### Computed lattice parameter a, density and lattice thermal conductivity at 300 K of selected crystals of space group R-3m

Calculations with rev-vdW-DF2 in VASP 6.6.1 provide the lattice parameter a, density and lattice thermal conductivity at 300 K of the 8 crystals of space group R-3m compiled below. Mean atomic masses were determined from the formulas and are not computed results.

| crystal | a (Å) | mean atomic mass (u) | density (g/cm³) | lattice thermal conductivity at 300 K (W/(m K)) |
|---|---|---|---|---|
| BS | 3.05 | 21.44 | 2.6 | 134.84 |
| AlS | 3.58 | 29.52 | 2.2 | 25.98 |
| GaS | 3.61 | 50.89 | 3.9 | 19.30 |
| InS | 3.90 | 73.44 | 4.6 | 9.07 |
| BeTe | 3.95 | 68.31 | 4.9 | 17.11 |
| CdBr2 | 4.01 | 90.74 | 5.2 | 1.63 |
| ZnTe | 4.31 | 96.49 | 5.7 | 3.73 |
| MgTe | 4.64 | 75.95 | 3.8 | 5.43 |

The lattice thermal conductivity at 300 K ranges from 1.63 W/(m K) for CdBr2 to 134.84 W/(m K) for BS. In most cases, the lattice thermal conductivity at 300 K is lower where the mean atomic mass is higher. The tendency does not hold for ZnTe relative to CdBr2: with 96.49 u against 90.74 u, ZnTe has the higher mean atomic mass, but its lattice thermal conductivity at 300 K of 3.73 W/(m K) is higher than that of CdBr2, 1.63 W/(m K).